The following table gives calculated elastic constant C13, elastic constant C11 and mean nearest-neighbour distance for 8 crystals that contain platinum. The calculations used EAM and were carried out with LAMMPS 22 Jul 2025. The mean atomic mass is not a calculated result. It follows directly from the chemical formula.

```
crystal     structure  C13 (GPa)  C11 (GPa)  mean nearest-neighbour distance (Å)  mean atomic mass (u)
Al4CoNi2Pt     I4/mmm     116.52       55.4                               2.5990                 59.92
Fe6CoPt          R-3m     125.55      359.4                               2.4465                 73.64
AlNi2Cu4Pt       R-3m      51.26      200.9                               2.4945                 74.20
Ni6PdPt        P4/mmm     164.63      242.5                               2.5360                 81.71
FeNi3Pt          I4mm     161.38      243.1                               2.4726                 85.40
NiCu4Ag2Pt     P4/mmm     112.41      194.7                               2.6010                 90.46
NiCu2Pt        P4/mmm     154.78      229.3                               2.5236                 95.22
Fe2Ni3Pt3        P4mm     174.98      265.3                               2.4852                109.13
```

Values of the elastic constant C11 lie between 55.4 GPa, for Al4CoNi2Pt, and 359.4 GPa, for Fe6CoPt. Across the table, the mean nearest-neighbour distance mostly falls as the elastic constant C11 rises, though not in every case. Ni6PdPt and AlNi2Cu4Pt run against the tendency: with an elastic constant C11 of 242.5 GPa against 200.9 GPa, Ni6PdPt has the higher elastic constant C11, whereas its mean nearest-neighbour distance, 2.5360 Å against 2.4945 Å, is larger. Separating the 3 crystals that contain iron from the others gives mean values of the elastic constant C11 of 289.3 GPa and 184.6 GPa, respectively.